## Calculated minimum direct gap and electron affinity for films with (001) faces that contain oxygen

This brief collects calculated values of minimum direct gap and electron affinity for 7 films with (001) faces that contain oxygen. All calculations were done with PBE+D3(BJ) in CP2K 2026.2. The structures used here come from an earlier relaxation with PBEsol.

| crystal | crystal structure | film | minimum direct gap (eV) | electron affinity (eV) |
|---|---|---|---|---|
| GeSnO4(001) | P-42_1m | 6.1 Å | 1.41 | 6.43 |
| LuGaO3(001) | C2/m | 6.0 Å | 2.02 | 4.39 |
| SiGeO4(001) | P2_1 | 21.1 Å | 2.88 | 5.16 |
| Mg3Zn2O5(001) | Immm | 15.0 Å | 1.35 | 2.91 |
| Al2O3(001) | C2/m | 5.5 Å | 3.11 | 3.68 |
| Ge2SnO6(001) | C2/c | 5.3 Å | 1.36 | 5.72 |
| KSbO2(001) | C2/c | 4.6 Å | 2.26 | 2.21 |

The electron affinity does not follow the minimum direct gap in any clear way across this set. At 3.11 eV, the minimum direct gap of Al2O3(001) is the largest in the set. At the other end is Mg3Zn2O5(001), with 1.35 eV. Compare Mg3Zn2O5(001) (minimum direct gap 1.35 eV, electron affinity 2.91 eV) with Ge2SnO6(001) (minimum direct gap 1.36 eV, electron affinity 5.72 eV): the first property is nearly equal, the second is not.